### Maximum gap near the Fermi level and distance to the site's neighbours for point defects in crystals that contain tellurium

The following maximum gap near the Fermi level and distance to the site's neighbours of 6 point defects in crystals that contain tellurium come from calculations I ran in CP2K 2026.2 with PBE+D3.

```
crystal   crystal structure                      defect  max. gap near the Fermi level (eV)  mean distance to neighbours (Å)
Sb2Te2S                  P1  Bi-doped, cell of 30 atoms                                0.30                           2.8403
Sb2Te3                 R-3m                    7.14% Mg                                0.20                           3.0277
ZnSnTe2                 R3m  Hg-doped, cell of 28 atoms                                0.40                           2.8159
CdTe            zinc blende  As-doped, cell of 32 atoms                                0.62                           2.5969
Cs2TeCl6              Fm-3m  Tl-doped, cell of 36 atoms                                2.64                           3.7175
ZnTe            zinc blende  Bi-doped, cell of 32 atoms                                0.93                           2.6671
```

I see no clear relation between maximum gap near the Fermi level and distance to the site's neighbours in this table. The maximum gap near the Fermi level is largest for Tl-doped Cs2TeCl6 and smallest for Sb2Te3 with 7.14% Mg.